Table of crystals of three elements with their computed volume per atom and density

For 8 crystals of three elements we calculated the volume per atom and density with LDA in SIESTA, and the table collects the results. The mean atomic mass is not a calculated result. It follows directly from the formula.

| crystal | structure | volume per atom (Å³) | mean atomic mass (u) | density (g/cm³) |
|---|---|---|---|---|
| GaIn3Te4 | I422 | 28.7 | 115.6 | 6.69 |
| ZnPb4Se5 | I4/mmm | 26.5 | 128.9 | 8.08 |
| PbSnS2 | R-3m | 24.5 | 97.5 | 6.62 |
| WTeS | P-6m2 | 20.4 | 114.5 | 9.34 |
| Li2CdPb | Heusler | 18.2 | 83.4 | 7.63 |
| YInCu2 | Heusler | 16.8 | 82.7 | 8.17 |
| AgNbO3 | P4mm | 12.1 | 49.8 | 6.82 |
| MgZn3O4 | P4/mmm | 9.2 | 35.6 | 6.39 |

If you sort by volume per atom, the mean atomic mass tends to climb along with it. It is a tendency, not a strict rule. One pair that breaks the pattern is GaIn3Te4 and ZnPb4Se5. The volume per atom of GaIn3Te4 is 28.7 Å³ and that of ZnPb4Se5 is 26.5 Å³, yet the mean atomic mass of GaIn3Te4, 115.6 u, is lower than the 128.9 u of ZnPb4Se5. The volume per atom spans from 9.2 Å³ for MgZn3O4 up to 28.7 Å³ for GaIn3Te4.